**Calculated Fermi velocity and density of states near the Fermi level for crystals of the NiAs type**

We used VASP with LAK to calculate the Fermi velocity and density of states near the Fermi level of 16 crystals of the NiAs type. The table shows what came out. The geometries were relaxed first, using PBE, and then kept fixed for these calculations. We did not need any calculation for the mean atomic mass, because it comes straight from the formula.

```
crystal  mean atomic mass (u)  mean Fermi velocity (×10⁵ m/s)  DOS within 0.2 eV of the Fermi level (states/eV per atom)
MnP                      43.0                            4.53                                                        0.5
AlCo                     43.0                            4.29                                                        0.6
SiGe                     50.4                           12.23                                                        0.3
MnAs                     64.9                            5.71                                                        0.4
TiSb                     84.8                            2.30                                                        0.8
NiSb                     90.2                            6.67                                                        0.4
CdAs                     93.7                            6.36                                                        0.6
MgAu                    110.6                           10.32                                                        0.3
PdSb                    114.1                            8.06                                                        0.4
CoIr                    125.6                            4.42                                                        0.7
ZnAu                    131.2                           11.02                                                        0.2
MnBi                    132.0                            6.35                                                        0.4
AgAu                    152.4                            9.22                                                        0.3
AuSn                    157.8                           11.87                                                        0.3
PtSb                    158.4                            7.77                                                        0.4
DyBi                    185.7                            1.11                                                        0.8
```

In general, the Fermi velocity goes down as the density of states near the Fermi level goes up, although not in every case. This does not hold for SiGe and ZnAu, though: the density of states near the Fermi level of SiGe is higher (0.3 states/eV per atom compared with 0.2 states/eV per atom), yet its Fermi velocity is higher than that of ZnAu (12.23 ×10⁵ m/s compared with 11.02 ×10⁵ m/s). In NiSb 6.67 ×10⁵ m/s, PdSb 8.06 ×10⁵ m/s, PtSb 7.77 ×10⁵ m/s, only one element is replaced, each time by the one below it in the same group, yet the Fermi velocity shows no steady trend. SiGe comes out with the highest Fermi velocity in the table, 12.23 ×10⁵ m/s, while DyBi has the lowest, 1.11 ×10⁵ m/s. For the 4 crystals in the table that contain gold, the mean Fermi velocity comes to 10.61 ×10⁵ m/s. For all the others it is 5.82 ×10⁵ m/s.